**Computed mean nearest-neighbour distance, work function and density of states near the Fermi level across films with (100) faces**

We report the mean nearest-neighbour distance, work function and density of states near the Fermi level of 15 films with (100) faces, calculated at the r2SCAN+SOC level with the unnamed plane-wave code.

```
crystal        crystal structure                    film  mean nearest-neighbour distance (Å)  work function (eV)  DOS within 0.2 eV of the Fermi level (states/eV per atom)
LaMg2Zn2(100)             I4/mmm                   8.6 Å                                 2.73                 3.3                                                        0.7
RuSn2(100)                I4/mcm                  12.7 Å                                 2.69                 4.4                                                        0.7
VRh8(100)                 I4/mmm                   8.0 Å                                 2.57                 4.4                                                        1.1
BaAg2Ge2(100)             I4/mmm                   6.8 Å                                 2.73                 3.6                                                        0.4
Ta4W(100)                   I4/m                   3.6 Å                                 2.67                 4.1                                                        1.3
Cu2AgSn(100)                   –  7 Å, Cu at the surface                                 2.64                 4.5                                                        0.4
YScSb(100)                P4/nmm                  10.7 Å                                 3.06                 3.5                                                        1.1
ZnGaCuIr(100)              I-4m2                   7.6 Å                                 2.51                 4.5                                                        0.4
Ir2SO3(100)                    –   9 Å, S at the surface                                 2.00                 5.6                                                        0.5
YCu2Si2(100)              I4/mmm                   5.9 Å                                 2.46                 4.2                                                        0.5
Ag3Sn(100)                     –  7 Å, Ag at the surface                                 2.93                 4.4                                                        0.3
Hf2In5(100)               P4/mbm                  10.2 Å                                 2.96                 3.8                                                        0.7
Ir2SeO3(100)                   –  9 Å, Se at the surface                                 2.02                 5.2                                                        0.6
IrO2(100)                      –   9 Å, O at the surface                                 1.95                 6.1                                                        0.6
Zr2TaGe2(100)             P4/mbm                   6.9 Å                                 2.69                 3.8                                                        0.9
```

Among all entries, IrO2(100) has the largest work function at 6.1 eV, while LaMg2Zn2(100) has the smallest at 3.3 eV. In general, mean nearest-neighbour distance falls as work function rises in this set. Compared with Zr2TaGe2(100), Ag3Sn(100) has a larger work function (4.4 eV versus 3.8 eV) and yet a larger mean nearest-neighbour distance (2.93 Å versus 2.69 Å). On average, work function is 5.6 eV for the 3 crystals that contain oxygen and 4.0 eV for the rest.